We calculated the minimum direct gap, volume per atom and density of 19 crystals that contain lithium. The method was r2SCAN+rVV10, and the program was VASP. The results are in the table. These calculations did not show whether every crystal here can be made. Some exist only on paper.

\begin{tabular}{lrrrr}
\hline
crystal & structure & minimum direct gap (eV) & volume per atom (Å³) & density (g/cm³) \\
\hline
LiF & rock salt & 10.38 & 7.833 & 2.7 \\
LiHF2 & R-3m & 9.33 & 8.095 & 2.4 \\
LiAlO2 & I4\_1/amd & 7.43 & 7.693 & 3.6 \\
Li2O & antifluorite & 6.32 & 7.936 & 2.1 \\
LiGaO2 & I4\_1/amd & 4.53 & 8.586 & 5.3 \\
Li3NbO4 & I-43m & 4.42 & 9.128 & 4.0 \\
Li2O & Pn-3m & 3.74 & 11.810 & 1.4 \\
LiMgP & half-Heusler & 3.14 & 17.748 & 1.9 \\
Li2MgSnS4 & Pc & 3.04 & 22.012 & 2.7 \\
Li2PtH4 & I4/mmm & 2.64 & 9.254 & 5.5 \\
Li3P & P6\_3/mmc & 2.45 & 14.464 & 1.5 \\
Li2VSbO6 & R-3 & 2.20 & 9.656 & 4.9 \\
LiZnP & half-Heusler & 2.19 & 15.353 & 3.7 \\
Li2PdO2 & Immm & 2.14 & 10.225 & 4.9 \\
Li3N & P6/mmm & 1.73 & 10.882 & 1.3 \\
Li3As & P6/mmm & 1.60 & 21.327 & 1.9 \\
LiYRhSb & F-43m & 1.20 & 18.023 & 7.4 \\
LiGaO2 & P4mm & 1.19 & 12.912 & 3.5 \\
LiCdP & half-Heusler & 1.10 & 18.691 & 4.5 \\
\hline
\end{tabular}

The minimum direct gap was largest for LiF (10.38 eV) and smallest for LiCdP (1.10 eV). We saw a tendency in the table. Where the volume per atom was larger, the minimum direct gap was mostly smaller. Li2MgSnS4 went against this. Its volume per atom was larger than that of LiGaO2 (P4mm) (22.012 Å³ against 12.912 Å³). Yet its minimum direct gap was larger: 3.04 eV against 1.19 eV. LiMgP was another exception. Its volume per atom was larger than that of Li2PdO2 (17.748 Å³ against 10.225 Å³). Yet its minimum direct gap was larger than that of Li2PdO2 (3.14 eV against 2.14 eV). A similar volume per atom did not mean a similar minimum direct gap. LiF and Li2O (antifluorite) had volume per atom values of 7.833 Å³ and 7.936 Å³, but minimum direct gap values of 10.38 eV and 6.32 eV.